## Data set of maximum atomic spin moments for crystals that contain copper

The maximum atomic spin moments given here for 9 crystals that contain copper were obtained by calculation, using PBEsol as implemented in the unnamed plane-wave code. Structural relaxation was done beforehand with PBE, and the values here were calculated on those structures. Unlike the other columns, the mean atomic mass was not calculated but taken from the formula of each crystal.

```json
[
  {"crystal": "BaCu2GeO4", "structure": "P-3m1", "max. spin moment of an atom (μB)": 0.1, "mean atomic mass (u)": 50.13},
  {"crystal": "CdCu2GeO4", "structure": "P-3m1", "max. spin moment of an atom (μB)": 0.2, "mean atomic mass (u)": 47.02},
  {"crystal": "Ni2Cu5", "structure": "R-3m", "max. spin moment of an atom (μB)": 0.2, "mean atomic mass (u)": 62.16},
  {"crystal": "Ni2Cu", "structure": "I4/mmm", "max. spin moment of an atom (μB)": 0.5, "mean atomic mass (u)": 60.31},
  {"crystal": "Co2Cu", "structure": "I4/mmm", "max. spin moment of an atom (μB)": 1.6, "mean atomic mass (u)": 60.47},
  {"crystal": "MnCoNiCu", "structure": "P4mm", "max. spin moment of an atom (μB)": 2.4, "mean atomic mass (u)": 59.03},
  {"crystal": "Mn4FeCo4Ni4Cu3", "structure": "I4mm", "max. spin moment of an atom (μB)": 2.8, "mean atomic mass (u)": 58.55},
  {"crystal": "Mn2FeCo2Ni2Cu", "structure": "P4mm", "max. spin moment of an atom (μB)": 3.1, "mean atomic mass (u)": 58.06},
  {"crystal": "Mn4Fe3Co4Ni4Cu", "structure": "I4mm", "max. spin moment of an atom (μB)": 3.2, "mean atomic mass (u)": 57.58}
]
```

The largest maximum atomic spin moment in the table belongs to Mn4Fe3Co4Ni4Cu, at 3.2 μB. The smallest belongs to BaCu2GeO4, at 0.1 μB. In this table, the mean atomic mass and the maximum atomic spin moment show no clear relation to each other. The 5 crystals that contain cobalt have a mean maximum atomic spin moment of 2.6 μB, and the others one of 0.2 μB.